The table covers 7 crystals that contain gold. Its columns give the density of states near the Fermi level, formation energy and minimum optical phonon frequency, as calculated with PBE+D3(BJ) in VASP.

\begin{tabular}{lrrrr}
\hline
crystal & structure & DOS within 0.2 eV of the Fermi level (states/eV per atom) & formation energy (eV/atom) & min. optical phonon at Γ (cm⁻¹) \\
\hline
Li2AuSb & F-43m & 0.07 & -0.587 & 101.2 \\
Li2AuBi & F-43m & 0.12 & -0.473 & 87.2 \\
AuSbS2 & P4mm & 0.23 & -0.078 & 58.4 \\
Li2AuSn & F-43m & 0.24 & -0.596 & 122.8 \\
Li2AuGe & F-43m & 0.25 & -0.560 & 137.2 \\
AuSn3 & Fm-3m & 0.46 & -0.011 & 53.8 \\
AuBiAsCl & R3m & 0.65 & -0.008 & -40.8 \\
\hline
\end{tabular}

The table shows a tendency. The higher the minimum optical phonon frequency, the lower the formation energy, in most cases. The tendency does not hold for Li2AuGe and Li2AuSb. The minimum optical phonon frequency of Li2AuGe is higher: 137.2 cm⁻¹ against 101.2 cm⁻¹. But its formation energy is higher: −0.560 eV/atom against −0.587 eV/atom.

The phonon frequencies are given in the table. Any negative entry is an imaginary frequency. Such a frequency indicates that the structure is not stable in this form.